### Defect formation energy and maximum shift of a host atom of nitrogen interstitials

The table below covers 8 nitrogen interstitials and gives the defect formation energy and maximum shift of a host atom of each. MACE-MPA-0 calculations in MACE 0.3.16 supply every value.

| crystal | crystal structure | defect | defect formation energy (eV) | max. shift of a host atom (Å) |
|---|---|---|---|---|
| Si5GeN8 | Pm | N interstitial, cell of 29 atoms | 4.60 | 0.15 |
| Au | fcc | N interstitial, cell of 28 atoms | 3.61 | 0.24 |
| TaVC2 | P4/mmm | N interstitial, cell of 33 atoms | 2.80 | 0.32 |
| HfC | rock salt | N interstitial, cell of 33 atoms | 2.28 | 0.33 |
| CoNi3Si8 | Cmmm | N interstitial, cell of 25 atoms | 0.99 | 0.43 |
| TaWN2 | P-6m2 | N interstitial, cell of 37 atoms | 2.93 | 0.58 |
| ScAlIn2N4 | Cmmm | N interstitial, cell of 33 atoms | 2.26 | 0.66 |
| AlIn3PN3 | P3m1 | N interstitial, cell of 33 atoms | 1.05 | 1.06 |

- The table's largest maximum shift of a host atom belongs to the N interstitial in AlIn3PN3 (1.06 Å), its smallest to the N interstitial in Si5GeN8 (0.15 Å).
- The defect formation energy and the maximum shift of a host atom tend to move in opposite directions: a higher defect formation energy usually comes with a smaller maximum shift of a host atom.
- The N interstitial in TaWN2 breaks the pattern relative to the N interstitial in HfC. Its defect formation energy is higher (2.93 eV against 2.28 eV), while its maximum shift of a host atom is larger (0.58 Å against 0.33 Å).
- For the 4 crystals that contain nitrogen, the maximum shift of a host atom averages 0.61 Å, compared with 0.33 Å for the rest.

Each defect energy describes a neutral defect whose atoms come from or go to the pure elements.